### Crystals that contain bismuth: calculated bulk modulus, Debye temperature and volume per atom

The table below lists the bulk modulus, Debye temperature and volume per atom of 13 crystals that contain bismuth. All values were calculated with SevenNet-l3i5 in SevenNet.

| crystal | structure | bulk modulus (GPa) | elastic Debye temperature (K) | volume per atom (Å³) |
|---|---|---|---|---|
| AlIn3Bi4 | P-43m | 32.9 | 116 | 38.9 |
| In2BiSe4 | P4/nnc | 15.7 | 138 | 32.4 |
| AlInBiAs | R3m | 40.7 | 171 | 31.9 |
| RbBiF4 | R-3m | 42.2 | 230 | 18.9 |
| NaZr2BiO6 | C2/m | 40.6 | 307 | 17.1 |
| Na2Pb6BiSbO12 | R-3 | 66.6 | 212 | 16.2 |
| FeRu2Bi | Heusler | 158.2 | 82 | 16.0 |
| K2TaBiO6 | Amm2 | 88.5 | 432 | 14.4 |
| GaBiO3 | C2/m | 104.6 | 217 | 13.8 |
| ScTiBi2O6 | R3 | 54.0 | 283 | 13.4 |
| LiBiO3 | R-3 | 63.3 | 225 | 13.1 |
| Mg2Bi3SbO12 | Cmm2 | 121.0 | 408 | 13.0 |
| KRu2BiO6 | Imm2 | 153.1 | 245 | 12.5 |

Looking down the table, one sees that the bulk modulus mostly runs opposite to the volume per atom: crystals with a larger volume per atom usually have a lower bulk modulus. FeRu2Bi is an exception to this trend: its volume per atom is larger than that of LiBiO3 (16.0 Å³ against 13.1 Å³), yet its bulk modulus is higher (158.2 GPa against 63.3 GPa). At the two ends of the range in volume per atom are AlIn3Bi4, with 38.9 Å³, and KRu2BiO6, with 12.5 Å³. The 3 crystals that contain indium have a mean volume per atom of 34.4 Å³, compared with 14.8 Å³ for the remaining crystals. Although the volume per atom of LiBiO3 (13.1 Å³) is close to that of Mg2Bi3SbO12 (13.0 Å³), the two differ clearly in bulk modulus, with 63.3 GPa and 121.0 GPa.